The data set covers 9 crystals that contain magnesium. For each crystal it gives band gap, formation energy and mean nearest-neighbour distance, calculated with PBE using Quantum ESPRESSO.

| crystal | band gap (eV) | formation energy (eV/atom) | mean nearest-neighbour distance (Å) |
|---|---|---|---|
| MgHf2ZnO6 (R3) | 4.062 | -2.903 | 2.037 |
| MgMn2F6 (P-3m1) | 2.305 | -2.655 | 2.192 |
| MgTi2CoO6 (R3) | 0.453 | -2.508 | 1.913 |
| Mg4SO3 (Pm-3m) | 3.601 | -2.064 | 2.290 |
| MgZn5Se3S3 (P3m1) | 1.432 | -0.847 | 2.409 |
| MgAu (CsCl type) | 0.000 | -0.606 | 2.860 |
| MgZn2Cd2Te5 (R3m) | 0.781 | -0.534 | 2.752 |
| Mg2ZrHfSi2 (P-3m1) | 0.000 | -0.223 | 2.727 |
| MgCd2Ag4Sn (R-3m) | 0.000 | -0.068 | 2.883 |

Where the formation energy is higher, the band gap is usually smaller. Compare MgZn5Se3S3 with MgTi2CoO6. The formation energy of MgZn5Se3S3, -0.847 eV/atom, is higher than the -2.508 eV/atom of MgTi2CoO6. The band gap of MgZn5Se3S3, 1.432 eV, is larger than the 0.453 eV of MgTi2CoO6. This goes against the tendency. For the 3 crystals that contain oxygen, the band gap averages 2.705 eV. For all others it averages 0.753 eV.

The band gaps here come from PBE. They are usually smaller than measured gaps.